For 15 crystals of space group Pmm2, the table reports the band gaps, computed at the PBE0 level in VASP 6.6.1. The geometries used here were obtained from an earlier relaxation with PBEsol. The mean atomic mass is not a calculated result. It follows directly from the chemical formula.

| crystal | band gap (eV) | mean atomic mass (u) |
|---|---|---|
| CaMgAsI | 2.50 | 67 |
| Hg4Te3S | 0.62 | 152 |
| AlGaInAs3 | 2.00 | 73 |
| Al2In2Bi3P | 0.00 | 118 |
| HfTiPb2O6 | 4.31 | 74 |
| TaGaCd2Bi4 | 0.00 | 164 |
| SrTi2PbO6 | 4.08 | 49 |
| Ga6Sb3AsP2 | 1.59 | 77 |
| Zn4Te3S | 2.62 | 85 |
| Ba2ScTaO6 | 3.24 | 60 |
| Cd4Te3S | 2.07 | 108 |
| CrW2MoO12 | 2.86 | 44 |
| Si2Ge3Sn3 | 0.00 | 79 |
| Al4BiSbP2 | 1.43 | 63 |
| KScTi2O6 | 5.42 | 28 |

Along the series Zn4Te3S 2.62 eV, Cd4Te3S 2.07 eV, Hg4Te3S 0.62 eV, in which one element is replaced by the next one down its group, the band gap decreases at each step. In general, a larger band gap is accompanied by a lower mean atomic mass, with some exceptions. The tendency does not hold for Zn4Te3S and Al4BiSbP2. Although the band gap of Zn4Te3S is larger (2.62 eV compared with 1.43 eV), its mean atomic mass, 85 u, is higher than that of Al4BiSbP2, 63 u. The 3 crystals that contain titanium have a mean band gap of 4.60 eV, compared with 1.58 eV for the others.